The following data cover 10 films with (11-20) faces that contain silver. For each, the table gives the mean nearest-neighbour distance, surface energy and density of states near the Fermi level, calculated with PBE in VASP.

```
crystal            crystal structure    film  mean nearest-neighbour distance (Å)  surface energy (J/m²)  DOS within 0.2 eV of the Fermi level (states/eV per atom)
AgW2(11-20)                CdI2 type  11.6 Å                                2.664                  2.156                                                       0.84
AgRu(11-20)                  WC type   5.4 Å                                2.537                  1.154                                                       1.19
NiAg(11-20)                  WC type   9.6 Å                                2.513                  0.953                                                       1.12
AgAu(11-20)                  WC type   4.4 Å                                2.848                  0.864                                                       0.28
Sr2Ag2PbAs(11-20)              P-6m2   9.4 Å                                2.867                  0.608                                                       0.68
InAg2(11-20)                    R-3m   4.7 Å                                2.852                  0.599                                                       0.52
In3NiAg(11-20)                  P3m1   4.6 Å                                2.716                  0.585                                                       0.59
InAg3(11-20)                   P-6m2   9.2 Å                                2.859                  0.541                                                       0.35
InAg(11-20)                  WC type   9.7 Å                                2.878                  0.392                                                       0.38
AgSbTe2(11-20)                  R-3m   6.5 Å                                2.922                  0.361                                                       0.45
```

As a rule, crystals with a larger mean nearest-neighbour distance have a lower surface energy, though the tendency is not strict. One exception is AgW2(11-20). Its mean nearest-neighbour distance is larger than that of NiAg(11-20) (2.664 Å against 2.513 Å), yet its surface energy is higher (2.156 J/m² against 0.953 J/m²). Of the crystals listed, AgSbTe2(11-20) has the largest mean nearest-neighbour distance, at 2.922 Å, and NiAg(11-20) has the smallest mean nearest-neighbour distance, at 2.513 Å.